For 10 point defects in crystals that contain gallium, the distance to the site's neighbours, substitution energy and change in volume per atom shown below come from calculations with r2SCAN, run in the unnamed plane-wave code.

| crystal | crystal structure | defect | mean distance to neighbours (Å) | substitution energy (eV) | change in volume (%) |
|---|---|---|---|---|---|
| Sr6GaN5 | P6_3/mcm | C-doped, cell of 24 atoms | 1.95 | 3.0 | 1.09 |
| Sc2GaIn2N5 | R3m | C-doped, cell of 40 atoms | 2.28 | 3.7 | 0.63 |
| Zn2GaAgSe4 | I-42m | P-doped, cell of 32 atoms | 2.35 | 1.7 | -0.90 |
| Ga7Sb6As | R3m | S-doped, cell of 42 atoms | 2.52 | 0.1 | -0.66 |
| Ga6In2Sb3As5 | P3m1 | Sn-doped, cell of 48 atoms | 2.69 | 0.5 | -0.28 |
| AlGa2SbAs2 | P3m1 | Sn-doped, cell of 24 atoms | 2.73 | 1.6 | 3.05 |
| GaCd2AgTe4 | I-42m | Ge-doped, cell of 32 atoms | 2.75 | 1.5 | 0.86 |
| AlGa2In5Sb8 | Amm2 | Mg-doped, cell of 32 atoms | 2.79 | 0.0 | 0.81 |
| GaInSbAs | Pmm2 | Pb-doped, cell of 32 atoms | 2.87 | 1.0 | 2.52 |
| ThGa2 | P6/mmm | Ta-doped, cell of 24 atoms | 3.13 | 3.8 | -3.50 |

Looking at distance to the site's neighbours alone, Ta-doped ThGa2 leads with 3.13 Å, and C-doped Sr6GaN5 trails with 1.95 Å. Set side by side, the substitution energies and distances to the site's neighbours in the table do not follow each other in any obvious way. All defects here are neutral, and their energies refer to atoms exchanged with the pure elements.